### Computed minimum optical phonon frequency and bulk modulus for crystals of space group Cm

The table lists minimum optical phonon frequency and bulk modulus for 11 crystals of space group Cm, all calculated with PET-OMAD-S in UPET.

```
crystal      min. optical phonon at Γ (cm⁻¹)  bulk modulus (GPa)
BiSb3Te4Se2                               37               30.88
Sb2As2Te5Se                               32               38.80
Zn5Te3Se2                                 48               53.12
Be3Cd5Te8                                 22               44.66
Zr3HfC2N2                                143              231.32
Sc3Al2InN6                                98              152.29
CdHg2Se3                                  20               50.36
Al2GaSb2P                                 60               58.64
GaIn4BSb6                                 31               47.93
AlGaInN3                                  86              165.43
Zn3Cd3SeS5                                40               64.20
```

With 143 cm⁻¹, Zr3HfC2N2 has the highest minimum optical phonon frequency in the table, while CdHg2Se3 has the lowest, 20 cm⁻¹. As a rule, a higher minimum optical phonon frequency goes with a higher bulk modulus in this table. BiSb3Te4Se2 runs against this: its minimum optical phonon frequency is higher than that of CdHg2Se3 (37 cm⁻¹ against 20 cm⁻¹), yet its bulk modulus, 30.88 GPa, is lower than the 50.36 GPa of CdHg2Se3. For the 3 crystals that contain nitrogen, the mean minimum optical phonon frequency comes to 109 cm⁻¹. The other crystals give a mean of 36 cm⁻¹.